Ionisation energy, minimum direct gap and electron affinity of films that contain oxygen

The table lists the ionisation energy, minimum direct gap and electron affinity of 9 films that contain oxygen, calculated with PBEsol+D3(BJ) in Quantum ESPRESSO 7.5. Before the calculations, the structures were relaxed using PBEsol.

```
crystal,crystal structure,film,ionisation energy (eV),minimum direct gap (eV),electron affinity (eV)
GeO2(001),P4_12_12,5.4 Å,8.050,2.029,6.021
ZnCdO2(11-20),P3m1,10.1 Å,5.768,0.654,5.114
In2O3(0001),R-3c,12.1 Å,6.374,1.288,5.086
SiGeO4(001),P2_1/c,9.3 Å,7.165,2.618,4.548
K2SeCl2O5(010),–,"11 Å, Se at the surface",5.932,2.373,3.577
K2SCl2O5(010),–,"11 Å, S at the surface",6.309,3.470,2.847
KClO3(010),–,"11 Å, O at the surface",6.751,5.125,1.626
InHO2(100),Pmn2_1,9.9 Å,6.550,1.727,4.874
SnO2(001),rutile,8.0 Å,6.465,0.605,5.864
```

The minimum direct gap and the electron affinity tend to change in opposite directions: crystals with a larger minimum direct gap mostly have a smaller electron affinity. GeO2(001) has a larger minimum direct gap than ZnCdO2(11-20) (2.029 eV against 0.654 eV), but its electron affinity is larger (6.021 eV against 5.114 eV). The minimum direct gap is largest for KClO3(010) (5.125 eV) and smallest for SnO2(001) (0.605 eV).